### Band gaps for a set of crystals that contain fluorine

The table lists the band gaps of 8 crystals that contain fluorine, calculated with RPBE in GPAW. All structures had first been relaxed, using PBEsol. The mean atomic mass is not a calculated result but follows from the formula.

```
crystal	structure	mean atomic mass (u)	band gap (eV)
Ag2F	CdI2 type	78	0.000
Rb2MnAgF6	Fm-3m	45	0.000
AlFeF5	Immm	25	0.646
CrF2	P2_1/c	30	0.886
NaSbF6	Fm-3m	32	4.894
Li2ZrF6	P-31m	24	6.953
BaCa2F6	P-3m1	37	7.048
MgF2	rutile	21	7.245
```

In most cases, the crystals with the higher mean atomic mass have the smaller band gap. Against this tendency, BaCa2F6 has a higher mean atomic mass than AlFeF5 (37 u against 25 u) and yet a larger band gap (7.048 eV against 0.646 eV).